Crystals of space group Fm-3m: minimum direct gaps

Given: the minimum direct gaps of 9 crystals of space group Fm-3m, as calculated with TASK in GPAW 26.7.0. Structures: relaxed with r2SCAN before the calculations reported here. The mean atomic mass is not a calculated result. It follows from the formula.

```
crystal    mean atomic mass (u)  minimum direct gap (eV)
K2PtBr6                    83.6                    1.722
Ba2ZrTiO6                  51.0                    3.248
Ca2MgWO6                   38.4                    3.751
Ba2TiSnO6                  53.7                    3.830
Sr6HfO8                    55.5                    5.737
Cs2NaYBr6                  85.7                    5.763
Cs2NaYCl6                  59.0                    6.722
Rb2SnF6                    44.8                    8.165
Cs2NaYF6                   49.2                   10.216
```

The minimum direct gap gives no clear guide to the mean atomic mass here. The minimum direct gap of Sr6HfO8, 5.737 eV, is close to that of Cs2NaYBr6, 5.763 eV. The mean atomic mass is not: 55.5 u for Sr6HfO8, 85.7 u for Cs2NaYBr6.